### Point defects in crystals that contain selenium, with calculated change in volume per atom and distance to the site's neighbours

Calculations with PBEsol in the unnamed code gave the change in volume per atom and distance to the site's neighbours of the 13 point defects in crystals that contain selenium listed here.

| crystal | crystal structure | defect | change in volume (%) | mean distance to neighbours (Å) |
|---|---|---|---|---|
| Bi2Sb4Te7Se2 | P1 | Sn-doped, cell of 30 atoms | -1.8 | 3.046 |
| Ge4Sn2Te3Se3 | Cm | 16.7% Sb | -1.2 | 2.926 |
| Cd3SeS2 | P-3m1 | 12.5% Bi | 3.9 | 2.903 |
| Ti5Se4 | I4/m | I-doped, cell of 27 atoms | 1.3 | 2.759 |
| ZrHfTi2Se8 | Pmm2 | In-doped, cell of 24 atoms | 2.4 | 2.737 |
| Zn5HgTe5Se | P3m1 | Li-doped, cell of 36 atoms | -0.1 | 2.675 |
| Cd5HgSeS5 | P31m | 6.67% As | 0.6 | 2.564 |
| SbAs5Te7Se2 | P3m1 | P-doped, cell of 45 atoms | -1.4 | 2.497 |
| BaAgSeF | P4/nmm | Sr-doped, cell of 32 atoms | -1.1 | 2.462 |
| CuBSe2 | I-42d | 12.5% Bi | 4.5 | 2.328 |
| CdAg2SnSe2S2 | Fmm2 | O-doped, cell of 32 atoms | -2.4 | 2.238 |
| Ag2HgSiSe2S2 | C2 | Cl-doped, cell of 32 atoms | 3.2 | 2.099 |
| Ag3SeNO3 | R3c | Br-doped, cell of 32 atoms | -1.8 | 1.903 |

- No crystal in the table exceeded CuBSe2 with 12.5% Bi in change in volume per atom, which came to 4.5 %, and none fell below O-doped CdAg2SnSe2S2, at -2.4 %.
- No clear relation between the change in volume per atom and the distance to the site's neighbours appeared in this table.
- Divided into the 4 crystals that contain tellurium and the remaining ones, the table gave mean values of change in volume per atom of -1.1 % and 1.2 %.